This table lists the Fermi velocity and density of states near the Fermi level of 6 crystals of space group P-6m2 that contain nitrogen, calculated with SCAN in VASP 6.6.1. Before these calculations, all structures had been relaxed with PBE. The mean atomic mass column comes straight from the chemical formula, not from the calculations.

```
crystal,mean Fermi velocity (×10⁵ m/s),mean atomic mass (u),DOS within 0.2 eV of the Fermi level (states/eV per atom)
TaWN2,5.509,98.20,0.409
VWN2,4.455,65.70,0.485
ZrNbN2,4.238,53.04,0.383
ZnGeN2,2.953,41.51,0.217
ZrMoN2,2.646,53.80,0.433
CrWN2,2.415,65.96,0.619
```

Among these, CrWN2 has the highest density of states near the Fermi level (0.619 states/eV per atom) and ZnGeN2 has the lowest density of states near the Fermi level (0.217 states/eV per atom). There is a general tendency here: the density of states near the Fermi level is mostly higher where the mean atomic mass is higher. TaWN2 and VWN2 go against the trend. With 98.20 u against 65.70 u, TaWN2 has the higher mean atomic mass, yet its density of states near the Fermi level of 0.409 states/eV per atom is lower than the 0.485 states/eV per atom of VWN2. For the 3 crystals that contain tungsten, the mean density of states near the Fermi level comes to 0.504 states/eV per atom. The remaining crystals average 0.344 states/eV per atom.